We computed the estimated Vickers hardness, maximum zone-centre phonon frequency without LO shift and longitudinal speed of sound of 10 crystals that contain antimony at the PET-OMAD-S level in UPET 0.3.1, and the table gathers the values.

```
crystal	structure	estimated Vickers hardness (GPa)	max. phonon at Γ, no LO shift (cm⁻¹)	longitudinal speed of sound (km/s)
In5Sb2As3	I-4m2	3.2	208	3.664
GaSb	zinc blende	3.9	214	3.851
Ga5InSb2As4	Pm	4.5	245	4.140
AlGaInSb3	Imm2	3.6	313	3.855
Al3GaSb4	Pm	4.0	313	4.325
Al2InSb3	P3m1	3.8	317	4.081
Ga6SbAsP4	C222	6.1	350	5.151
Ga4SbAsP2	Cm	5.7	356	4.861
Al2In2SbAs2P	C2	4.3	406	4.557
InBSbAs	R3m	5.5	587	4.437
```

On the whole, the longitudinal speed of sound rises with the maximum zone-centre phonon frequency without LO shift. One exception is given by InBSbAs and Ga6SbAsP4: the maximum zone-centre phonon frequency without LO shift is higher for InBSbAs (587 cm⁻¹) than for Ga6SbAsP4 (350 cm⁻¹), while the longitudinal speed of sound is lower for InBSbAs (4.437 km/s) than for Ga6SbAsP4 (5.151 km/s).